This entry collects band gaps of 9 crystals of space group I-42d. We calculated everything with PBE0, using VASP. Before these calculations, all structures had been relaxed with PBEsol. The column for mean atomic mass is just taken from the formula, no calculation involved.

```
crystal,band gap (eV),mean atomic mass (u)
SiO2,8.4,20.0
LiGaS2,5.0,35.2
InBN2,3.8,38.4
LiGaSe2,3.9,58.7
TiSe2,2.4,68.6
LiGaTe2,3.2,83.0
InCuSe2,1.4,84.1
SnSe2,2.6,92.2
MgCdTe2,3.0,98.0
```

Of all crystals in the table, SiO2 has the largest band gap (8.4 eV) and InCuSe2 the smallest band gap (1.4 eV). Mean atomic mass and band gap tend to move in opposite directions here: where the mean atomic mass is higher, the band gap is mostly smaller. Compare MgCdTe2 with TiSe2: mean atomic mass is 98.0 u and 68.6 u, band gap is 3.0 eV and 2.4 eV. So MgCdTe2 has the higher mean atomic mass but the larger band gap. In the series LiGaS2 5.0 eV, LiGaSe2 3.9 eV, LiGaTe2 3.2 eV, one element moves down its group and the band gap decreases at every step.